# Crystals that contain oxygen: calculated minimum direct gaps

This table gives the minimum direct gaps for 6 crystals that contain oxygen. The values come from calculations with revPBE, done in Quantum ESPRESSO. The structures used here come from an earlier relaxation with PBE. The mean atomic mass in the table was not calculated. It is taken from the formula.

| crystal | structure | minimum direct gap (eV) | mean atomic mass (u) |
|---|---|---|---|
| W3MoO12 | R-3 | 0.48 | 52.47 |
| LuNbO4 | P-4m2 | 2.14 | 55.31 |
| TiSnPb2O6 | P4mm | 2.42 | 67.70 |
| LaAl2BiO6 | I-42m | 2.64 | 49.78 |
| ScAlO3 | I4/mcm | 2.83 | 23.99 |
| HfO2 | P2_1/c | 4.22 | 70.16 |

The minimum direct gap of HfO2 is 4.22 eV, the largest in the table. The minimum direct gap of W3MoO12 is 0.48 eV, the smallest. For these crystals, the mean atomic mass and the minimum direct gap appear unrelated.